**Films that contain indium, with calculated minimum direct gap, ionisation energy and electron affinity**

For 10 films that contain indium, the minimum direct gap, ionisation energy and electron affinity were calculated with PBEsol+D3(BJ) in VASP 6.6.1 and collected in the table below. The geometries used here came from an earlier relaxation with PBEsol.

| crystal | crystal structure | film | minimum direct gap (eV) | ionisation energy (eV) | electron affinity (eV) |
|---|---|---|---|---|---|
| AlGaInP3(11-20) | P3m1 | 4.0 Å | 2.1 | 5.7 | 3.770 |
| InBAsP(11-20) | P3m1 | 3.7 Å | 1.1 | 5.4 | 4.369 |
| InB2P3(100) | Imm2 | 6.8 Å | 0.7 | 5.3 | 4.682 |
| In2AsN(11-20) | P3m1 | 7.7 Å | 0.5 | 4.9 | 4.550 |
| AlGaInAs3(10-10) | – | 7 Å, As at the surface | 0.9 | 4.9 | 4.047 |
| AlGa3In2As6(10-10) | P31m | 18.4 Å | 0.7 | 4.9 | 4.191 |
| GaInBiAs(11-20) | R3m | 11.0 Å | 0.3 | 4.4 | 4.084 |
| InCu3O2(0001) | R-3m | 13.0 Å | 0.3 | 4.3 | 4.036 |
| Al3InSb3As(11-20) | R3m | 4.3 Å | 1.0 | 4.3 | 3.458 |
| Al2Ga2In2Sb3As3(10-10) | – | 7 Å, Sb at the surface | 0.1 | 4.1 | 3.915 |

Crystals with a higher ionisation energy tended to have a larger minimum direct gap as well. An exception was In2AsN(11-20): its ionisation energy of 4.9 eV was higher than the 4.3 eV of Al3InSb3As(11-20), yet its minimum direct gap, 0.5 eV, was smaller than that of Al3InSb3As(11-20), 1.0 eV. For the 3 crystals that contain phosphorus, the mean minimum direct gap came to 1.3 eV. The remaining crystals averaged 0.5 eV.